# Results for films with (111) faces: work function and density of states near the Fermi level

Here you find 6 films with (111) faces. For each of them, the work function and density of states near the Fermi level were calculated with rSCAN in GPAW 26.7.0, and the table shows the results. The crystal structures were relaxed beforehand with PBEsol, a different method from the one used for these calculations.

```
crystal	crystal structure	film	work function (eV)	DOS within 0.2 eV of the Fermi level (states/eV per atom)
Au(111)	fcc	14.2 Å	5.3	0.3
Mg4Ge3Sn2(111)	–	11 Å, Sn at the surface	4.1	0.1
LiCd(111)	Fd-3m	11.5 Å	3.9	0.4
Cd(111)	–	13 Å, Cd at the surface	4.2	0.3
Pd(111)	fcc	17.9 Å	5.3	2.0
Cu3Au(111)	Cu3Au type	8.6 Å	5.0	0.3
```

The work function and the density of states near the Fermi level vary here without any evident relation to each other.